The table below lists the mean nearest-neighbour distance, density and minimum optical phonon frequency of 8 crystals that contain carbon, all calculated with MACE-MPA-0 in MACE.

\begin{tabular}{lrrrr}
\hline
crystal & structure & mean nearest-neighbour distance (Å) & density (g/cm³) & min. optical phonon at Γ (cm⁻¹) \\
\hline
ZrHf2CN2 & I4mm & 2.253 & 11.226 & 114.57 \\
TaNbWC3 & Imm2 & 2.199 & 12.354 & -42.82 \\
AlGaCO & R3m & 1.926 & 4.206 & 132.94 \\
Si2SnCO8 & Cmmm & 1.695 & 4.645 & -585.11 \\
Ta4NbMo3C4 & Pm & 2.159 & 11.970 & 78.17 \\
InBiC3N6 & R3c & 1.432 & 4.194 & 50.66 \\
Ti3TlC & Pm-3m & 2.291 & 7.889 & 92.80 \\
Hf3TaC4 & Pm-3m & 2.300 & 13.050 & 130.35 \\
\hline
\end{tabular}

The density ranges from 4.194 g/cm³ for InBiC3N6 up to 13.050 g/cm³ for Hf3TaC4. In most cases a larger mean nearest-neighbour distance goes with a higher density.

Ti3TlC goes against this. Its mean nearest-neighbour distance is larger than that of TaNbWC3 (2.291 Å against 2.199 Å), yet its density is lower (7.889 g/cm³ against 12.354 g/cm³). Averaged over the 3 crystals that contain tantalum, the density is 12.458 g/cm³, compared with 6.432 g/cm³ for the rest. Ti3TlC and Hf3TaC4 have almost the same mean nearest-neighbour distance (2.291 Å and 2.300 Å), but their density differs clearly, at 7.889 g/cm³ and 13.050 g/cm³. In the table above, a negative phonon frequency is used to denote an imaginary frequency, which indicates that the structure is not stable in this form.